# Results for crystals of two elements: minimum direct gap and density

Calculated minimum direct gap and density are given for 11 crystals of two elements. The calculations used revPBE and were run in Quantum ESPRESSO 7.5. Unlike the other columns, the mean atomic mass is obtained from the formula and not computed.

| crystal | structure | minimum direct gap (eV) | mean atomic mass (u) | density (g/cm³) |
|---|---|---|---|---|
| SiO2 | I4_1/amd | 6.4 | 20.0 | 3.73 |
| SiO2 | P3_221 | 6.2 | 20.0 | 2.41 |
| SiO2 | P6_222 | 5.9 | 20.0 | 2.35 |
| SiO2 | P4_12_12 | 5.7 | 20.0 | 2.11 |
| AlN | wurtzite | 4.0 | 20.5 | 3.16 |
| SiC | wurtzite | 4.0 | 20.0 | 3.16 |
| CaTe | rock salt | 2.7 | 83.8 | 4.13 |
| WN2 | P6_3/mmc | 1.7 | 70.6 | 12.02 |
| ZnSe | wurtzite | 1.2 | 72.2 | 4.96 |
| RuSe2 | Pa-3 | 0.6 | 86.3 | 7.88 |
| InP | wurtzite | 0.5 | 72.9 | 4.50 |

WN2 has the highest density in this set (12.02 g/cm³). The lowest value is that of SiO2 (P4_12_12) (2.11 g/cm³). There is a tendency for the mean atomic mass to be higher in crystals whose density is higher, with some exceptions. The tendency does not hold for WN2 compared with CaTe. With a higher density (12.02 g/cm³, against 4.13 g/cm³ for CaTe), WN2 has a lower mean atomic mass, 70.6 u against 83.8 u. Density is mean atomic mass over volume per atom. The mean atomic mass of CaTe is higher than that of WN2, but the volume per atom is larger, 33.7 Å³ against 9.8 Å³, and this makes CaTe the less dense crystal. Averaged over the 5 crystals that contain silicon, the density is 2.75 g/cm³, against 6.11 g/cm³ for the remaining crystals.